**Point defects in crystals that contain oxygen and their maximum atomic spin moment and maximum gap near the Fermi level**

The table below lists the maximum atomic spin moment and maximum gap near the Fermi level of 6 point defects in crystals that contain oxygen, as calculated with r2SCAN in the unnamed plane-wave code. The underlying structures are those obtained from an earlier relaxation with PBEsol.

| crystal | crystal structure | defect | max. spin moment of an atom (μB) | max. gap near the Fermi level (eV) |
|---|---|---|---|---|
| GaInO3 | Cm | Hg-doped, cell of 30 atoms | 0.23 | 0.86 |
| SrTiO3 | P4/mmm | 16.7% V, +1.5% biaxial strain in the (001) plane | 0.71 | 1.23 |
| AlGa3O6 | Cm | 8.33% N | 0.52 | 2.22 |
| ScInCu2O4 | P-3m1 | Cu-on-In antisite, −1% biaxial strain in the (0001) plane, cell of 32 atoms | 0.86 | 0.88 |
| AlPO4 | I-4 | Al-on-P antisite, −1.5% biaxial strain in the (001) plane, cell of 48 atoms | 0.39 | 5.31 |
| GaCuO2 | P6_3/mmc | N-doped, cell of 32 atoms | 0.17 | 1.13 |

No clear relation between the maximum atomic spin moment and the maximum gap near the Fermi level appears in this table. At the upper end of the range of maximum gaps near the Fermi level stands the Al-on-P antisite in AlPO4 with 5.31 eV, and at the lower end Hg-doped GaInO3 with 0.86 eV.